# Ionisation energy, minimum direct gap and electron affinity for a set of sheets that contain tin

Here we look at 6 sheets that contain tin. For each one, the ionisation energy, minimum direct gap and electron affinity were calculated with PBE+D3, using GPAW 26.7.0. The crystal structures used here had already been relaxed with PBE+D3(BJ), which is a different method.

```
crystal                            form  ionisation energy (eV)  minimum direct gap (eV)  electron affinity (eV)
SnS2                       single layer                   6.761                    1.843                   5.180
GeSnS4                         3 layers                   6.446                    1.093                   5.601
Mg2SnBr6                   single layer                   6.305                    3.259                   3.417
SnSe2     parallel, Se over a deeper Se                   5.750                    0.983                   5.071
SnO                            4 layers                   4.208                    1.791                   3.937
SnPbO2                         4 layers                   3.430                    1.620                   2.657
```

- The highest ionisation energy in this table is that of SnS2, 6.761 eV, while the lowest is that of SnPbO2, 3.430 eV.
- In most cases, a crystal whose ionisation energy is higher also has a larger electron affinity.
- Not every pair follows this. The electron affinity of SnS2 (5.180 eV) is smaller than that of GeSnS4 (5.601 eV), even though SnS2 has a higher ionisation energy, 6.761 eV against 6.446 eV.